## Point defects in crystals that contain chromium: maximum atomic spin moment, density of states near the Fermi level and defect formation energy

Each row gives one of 11 point defects in crystals that contain chromium. The columns hold the maximum atomic spin moment, density of states near the Fermi level and defect formation energy, as calculated with PBE in Quantum ESPRESSO 7.5.

| crystal | crystal structure | defect | max. spin moment of an atom (μB) | DOS within 0.4 eV of the Fermi level (states/eV per atom) | defect formation energy (eV) |
|---|---|---|---|---|---|
| CrSi2 | I4/mmm | Cr-on-Si antisite, cell of 27 atoms | 1.97 | 0.33 | 1.56 |
| CrPdO2 | R-3m | C interstitial, cell of 29 atoms | 2.32 | 0.35 | 2.71 |
| ZrHfCrN3 | P3m1 | Cr-on-Zr antisite, cell of 24 atoms | 2.32 | 0.37 | 2.82 |
| ZrTiCrN3 | P3m1 | Ti-on-Cr antisite, cell of 24 atoms | 1.95 | 0.40 | −2.41 |
| MnCrO4 | Cmmm | Cr vacancy, cell of 23 atoms | 2.07 | 0.40 | 6.51 |
| Cr2W2CN | P4mm | Cr-on-W antisite (next to 1 C and 4 N), cell of 24 atoms | 1.78 | 0.51 | −0.44 |
| TiCrS4 | Cmmm | Cr vacancy, cell of 23 atoms | 1.96 | 0.51 | 4.01 |
| TiCrN2 | P4/mmm | N interstitial, cell of 33 atoms | 1.66 | 0.52 | 3.90 |
| Cr2TeSe | P-3m1 | Te-on-Se antisite, cell of 32 atoms | 3.65 | 0.56 | 0.53 |
| TiCrCN | R3m | C vacancy, cell of 27 atoms | 1.67 | 0.58 | 0.13 |
| NbCr2 | cubic Laves | Cr-on-Nb antisite, cell of 24 atoms | 2.17 | 1.06 | 1.13 |

The defect formation energy and the density of states near the Fermi level show no clear relation in this table. The highest density of states near the Fermi level here is 1.06 states/eV per atom, for the Cr-on-Nb antisite in NbCr2. The lowest is 0.33 states/eV per atom, for the Cr-on-Si antisite in CrSi2. The energies given are for neutral defects. Atoms are taken from or returned to the pure elements.